# Computed densities of states near the Fermi level for crystals of two elements

The densities of states near the Fermi level of 8 crystals of two elements were computed with vdW-DF2 in VASP 6.6.1. The table collects the results. We took the structures from earlier relaxations with r2SCAN. The mean atomic mass needs no calculation. It follows from the formula.

\begin{tabular}{lrr}
\hline
crystal & mean atomic mass (u) & DOS within 0.2 eV of the Fermi level (states/eV per atom) \\
\hline
Zn5Au (P-62m) & 87 & 0.179 \\
Cu3Sn (Pmmn) & 77 & 0.258 \\
Cu3Ge (P6\_3/mmc) & 66 & 0.270 \\
Zn2Al7 (P-31m) & 36 & 0.351 \\
Ta3Cu2 (I4/mmm) & 134 & 0.589 \\
Nb3Cu2 (I4/mmm) & 81 & 0.625 \\
Ti3Cu2 (I4/mmm) & 54 & 1.075 \\
Nb3Si (Pm-3n) & 77 & 1.376 \\
\hline
\end{tabular}

We find no clear link between the mean atomic mass and the density of states near the Fermi level here. The density of states near the Fermi level is highest for Nb3Si and lowest for Zn5Au.